## Table of volume per atom and density for crystals of space group P4/mmm that contain oxygen

For 11 crystals of space group P4/mmm that contain oxygen, I calculated the volume per atom and density with PET-OMAD-S in UPET, and the results are in the table below. Only the mean atomic mass is not a result of the calculations, since it follows from the formula.

| crystal | volume per atom (Å³) | mean atomic mass (u) | density (g/cm³) |
|---|---|---|---|
| CaMgO2 | 11.7 | 24 | 3.416 |
| Ca2TiSiO6 | 10.2 | 25 | 4.109 |
| SrTiAl2O6 | 9.8 | 29 | 4.836 |
| NaLaTi2O6 | 11.6 | 35 | 5.049 |
| KYZr2O6 | 13.5 | 41 | 4.986 |
| CsLaSi2O6 | 10.8 | 42 | 6.535 |
| Zn2SO | 12.9 | 45 | 5.750 |
| ZrAl2PbO6 | 10.1 | 45 | 7.346 |
| LiGe2BiO6 | 10.6 | 46 | 7.176 |
| Ba2HfTiO6 | 13.5 | 60 | 7.360 |
| LaTiTeO2 | 18.3 | 69 | 6.277 |

The highest density belongs to Ba2HfTiO6 (7.360 g/cm³), while CaMgO2 has the lowest (3.416 g/cm³). Crystals with a higher mean atomic mass mostly have a higher density as well, though not in every case. Against this, LaTiTeO2 has a higher mean atomic mass than ZrAl2PbO6 (69 u against 45 u), while its density is lower: 6.277 g/cm³ against 7.346 g/cm³. Although its atoms are heavier, LaTiTeO2 comes out less dense than ZrAl2PbO6. Its volume per atom is 18.3 Å³, compared with 10.1 Å³ for ZrAl2PbO6, and that larger volume outweighs the extra mass.